## Oxygen-doped crystals: distance to the site's neighbours, substitution energy, change in volume per atom and density of states near the Fermi level

Here I have collected distance to the site's neighbours, substitution energy, change in volume per atom and density of states near the Fermi level for 9 oxygen-doped crystals. All values were calculated with PBE, using VASP.

\begin{tabular}{lrrrrrr}
\hline
crystal & crystal structure & defect & mean distance to neighbours (Å) & substitution energy (eV) & change in volume (\%) & DOS within 0.4 eV of the Fermi level (states/eV per atom) \\
\hline
AlW2N & P6\_3/mmc & O-doped, cell of 32 atoms & 2.252 & -0.6 & 0.2 & 0.58 \\
WN & WC type & O-doped, +1.2\% biaxial strain in the (0001) plane, cell of 36 atoms & 2.349 & -0.6 & 1.5 & 0.47 \\
Hf2S & P6\_3/mmc & O-doped, cell of 24 atoms & 2.494 & -1.0 & -2.2 & 0.42 \\
GaInP2 & R-3m & O-doped, cell of 28 atoms & 2.674 & -2.5 & -0.5 & 0.40 \\
Zr4HfN5 & I4/m & O-doped, cell of 40 atoms & 2.373 & -1.3 & 0.1 & 0.34 \\
TaWMoN3 & P3m1 & O-doped, cell of 24 atoms & 2.338 & -1.3 & 1.9 & 0.31 \\
ZrN & NiAs type & O-doped, cell of 36 atoms & 2.336 & -1.8 & 0.0 & 0.28 \\
Hf4CN3 & Pm-3m & O-doped, cell of 32 atoms & 2.360 & -1.2 & 0.1 & 0.28 \\
GaInAsN & R3m & O-doped, cell of 28 atoms & 1.978 & -2.4 & 1.2 & 0.10 \\
\hline
\end{tabular}

O-doped AlW2N has the highest density of states near the Fermi level here, at 0.58 states/eV per atom, and O-doped GaInAsN the lowest, at 0.10 states/eV per atom. Broadly, a higher density of states near the Fermi level comes with a higher substitution energy in this table, although the pattern is not strict. For O-doped GaInP2 and O-doped Hf4CN3 the order is different: O-doped GaInP2 has the higher density of states near the Fermi level (0.40 states/eV per atom versus 0.28 states/eV per atom), while its substitution energy (-2.5 eV) is lower than that of O-doped Hf4CN3 (-1.2 eV). The mean density of states near the Fermi level is 0.45 states/eV per atom for the 3 crystals that contain tungsten and 0.30 states/eV per atom for the rest. Here the defects carry no charge, and the energies assume that atoms are exchanged with the pure elements.